Formation energy, band gap and volume per atom computed for crystals of four elements

The table lists formation energy, band gap and volume per atom for 13 crystals of four elements, calculated with r2SCAN in the unnamed plane-wave code. The mean atomic mass follows from the chemical formula and is therefore not an output of the calculations.

| crystal | formation energy (eV/atom) | band gap (eV) | volume per atom (Å³) | mean atomic mass (u) |
|---|---|---|---|---|
| AlGa3Bi3P (Pmm2) | -0.089 | 0.000 | 28.73 | 111.76 |
| LiAgAuSn (F-43m) | -0.265 | 0.000 | 17.99 | 107.62 |
| In4CdAs4O (R3m) | -0.475 | 0.000 | 26.16 | 88.74 |
| CrWSi2Ge2 (Amm2) | -0.001 | 0.000 | 13.53 | 72.88 |
| CdGeAsP (I2_12_12_1) | -0.157 | 0.669 | 23.81 | 72.73 |
| MgCd2SeS2 (Imm2) | -1.060 | 2.069 | 25.57 | 65.37 |
| YScAg2S4 (Cmm2) | -1.497 | 1.266 | 20.56 | 59.73 |
| MgZnW2O6 (R3) | -1.997 | 0.000 | 10.58 | 55.34 |
| Ba2ScRuO6 (Fm-3m) | -2.768 | 0.655 | 13.49 | 51.67 |
| KLaRuO4 (I4mm) | -2.155 | 0.000 | 13.51 | 49.01 |
| Ti2RuWO8 (Cm) | -2.465 | 0.242 | 12.12 | 42.39 |
| TiZn2GeO6 (R3) | -2.166 | 3.009 | 9.85 | 34.73 |
| MgAlGaO4 (Imma) | -2.807 | 4.787 | 9.90 | 26.43 |

Of all entries, AlGa3Bi3P has the largest volume per atom, 28.73 Å³, and TiZn2GeO6 the smallest, 9.85 Å³. In general, where the mean atomic mass is higher, the volume per atom is larger too.

The tendency does not hold for LiAgAuSn compared with MgCd2SeS2. Although the mean atomic mass of LiAgAuSn is higher (107.62 u against 65.37 u), its volume per atom, 17.99 Å³, is smaller than the 25.57 Å³ of MgCd2SeS2. Averaged over the 3 crystals that contain cadmium, the volume per atom is 25.18 Å³. Averaged over the rest, it is 15.03 Å³.